**Memo on minimum direct gaps of crystals with the zinc-blende structure**

The minimum direct gaps of 16 crystals with the zinc-blende structure are tabulated below. I obtained them from calculations with PBE0@PBE, carried out in GPAW 26.7.0. Structural relaxation was done separately, with r2SCAN, before the calculations reported here. The mean atomic mass in the table is not a calculated result. It follows directly from the chemical formula.

| crystal | mean atomic mass (u) | minimum direct gap (eV) |
|---|---|---|
| BN | 12.41 | 11.3 |
| SiC | 20.05 | 6.4 |
| AlN | 20.49 | 6.2 |
| BeTe | 68.31 | 5.1 |
| ZnS | 48.72 | 4.1 |
| GaN | 41.87 | 3.7 |
| AlAs | 50.95 | 3.5 |
| GaP | 50.35 | 3.4 |
| ZnO | 40.69 | 3.2 |
| SiGe | 50.36 | 3.1 |
| AlSb | 74.37 | 2.8 |
| ZnTe | 96.49 | 2.8 |
| CdSe | 95.69 | 2.1 |
| SnC | 65.36 | 2.1 |
| CdTe | 120.00 | 2.0 |
| InP | 72.90 | 1.9 |

In general, a larger minimum direct gap goes with a lower mean atomic mass in this set, with some exceptions. One exception is BeTe: its minimum direct gap is larger than that of ZnO (5.1 eV against 3.2 eV), yet its mean atomic mass is higher (68.31 u against 40.69 u). The 3 crystals that contain nitrogen have a mean minimum direct gap of 7.1 eV. For the others the mean is 3.3 eV. No crystal in the table exceeds BN in minimum direct gap (11.3 eV), and none falls below InP (1.9 eV). In BN 11.3 eV, AlN 6.2 eV, GaN 3.7 eV, where a single element is replaced by the next one down its group each time, the minimum direct gap decreases throughout.